Surface energy and mean nearest-neighbour distance for films with (11-20) faces that contain gold

The table lists the surface energy and mean nearest-neighbour distance of 10 films with (11-20) faces that contain gold, calculated with PET-OMat-S in UPET.

| crystal | crystal structure | film | surface energy (J/m²) | mean nearest-neighbour distance (Å) |
|---|---|---|---|---|
| Ga2AuBi3(11-20) | P6/mmm | 8.2 Å | 0.2 | 2.9606 |
| AuSnBi(11-20) | P3m1 | 4.2 Å | 0.4 | 2.8009 |
| AgAu(11-20) | R-3m | 5.9 Å | 0.8 | 2.7972 |
| AuPdSn2(11-20) | P-3m1 | 4.2 Å | 0.6 | 2.7086 |
| CuAuSnBi(11-20) | P3m1 | 8.9 Å | 0.5 | 2.6848 |
| LuAuGe(11-20) | P6_3mc | 8.9 Å | 1.2 | 2.6798 |
| CuAuSn2(11-20) | P-3m1 | 4.3 Å | 0.6 | 2.6269 |
| Mn2NiAuSb2(11-20) | R3m | 6.4 Å | 0.8 | 2.5331 |
| Cu3Au(11-20) | R-3m | 8.1 Å | 1.2 | 2.5006 |
| CoAuSi4(11-20) | R-3m | 5.9 Å | 1.0 | 2.3134 |

CuAuSnBi(11-20) and LuAuGe(11-20) are close in mean nearest-neighbour distance, at 2.6848 Å and 2.6798 Å, yet far apart in surface energy, at 0.5 J/m² and 1.2 J/m². Mean nearest-neighbour distance and surface energy tend to run opposite ways: a larger mean nearest-neighbour distance mostly means a lower surface energy. The tendency fails for AgAu(11-20) compared with CuAuSnBi(11-20): mean nearest-neighbour distance 2.7972 Å against 2.6848 Å, yet surface energy 0.8 J/m² against 0.5 J/m², so its surface energy is higher despite its larger mean nearest-neighbour distance. Crystals that contain bismuth (3 in the table) average 0.4 J/m² in surface energy, the remaining ones 0.9 J/m².